Point defects in crystals that contain hafnium and their maximum atomic spin moment and gap between filled and empty levels

This update covers 13 point defects in crystals that contain hafnium, with the maximum atomic spin moment and gap between filled and empty levels of each calculated with r2SCAN+D3(BJ) in the unnamed plane-wave code. The crystal structures were relaxed beforehand with r2SCAN.

| crystal | crystal structure | defect | max. spin moment of an atom (μB) | gap between filled and empty levels (eV) |
|---|---|---|---|---|
| ScHfTaO6 | P4_2nm | Ta vacancy, cell of 35 atoms | 1.10 | 0.699 |
| Zr2HfTiO8 | I-42m | V-doped, cell of 60 atoms | 0.93 | 1.350 |
| Hf2TiVO8 | Cm | V-on-Hf antisite (site 2 of 2), cell of 36 atoms | 0.80 | 0.729 |
| HfTi2VO8 | Pm | Hf-on-Ti antisite (site 2 of 2), cell of 24 atoms | 0.79 | 0.621 |
| ZrHfSi2O8 | Cm | 12.5% V | 0.71 | 1.238 |
| SrHfO3 | Pnma | Hf vacancy, cell of 39 atoms | 0.68 | 0.000 |
| ZrHfO4 | I-4m2 | Zr vacancy, cell of 29 atoms | 0.67 | 0.966 |
| HfO2 | P2_1/c | Cd-doped, cell of 24 atoms | 0.48 | 0.030 |
| HfSn3S8 | R-3m | far pair of P dopants, cell of 48 atoms | 0.46 | 0.486 |
| Hf3SiO8 | Immm | Nb-doped, cell of 48 atoms | 0.46 | 0.457 |
| Hf3Ti3N4O6 | Amm2 | 8.33% Cl | 0.42 | 0.329 |
| ZrHf2TiO8 | I-4 | Sc-doped, cell of 24 atoms | 0.10 | 0.000 |
| Zr3HfO8 | I-42m | Y-doped, cell of 48 atoms | 0.06 | 0.000 |

As a rough rule here, the larger the gap between filled and empty levels, the larger the maximum atomic spin moment. HfSn3S8 (far pair of P dopants) and the Hf vacancy in SrHfO3 go against this. The gap between filled and empty levels of HfSn3S8 (far pair of P dopants) is larger (0.486 eV versus 0.000 eV), but its maximum atomic spin moment, 0.46 μB, is smaller than the 0.68 μB of the Hf vacancy in SrHfO3.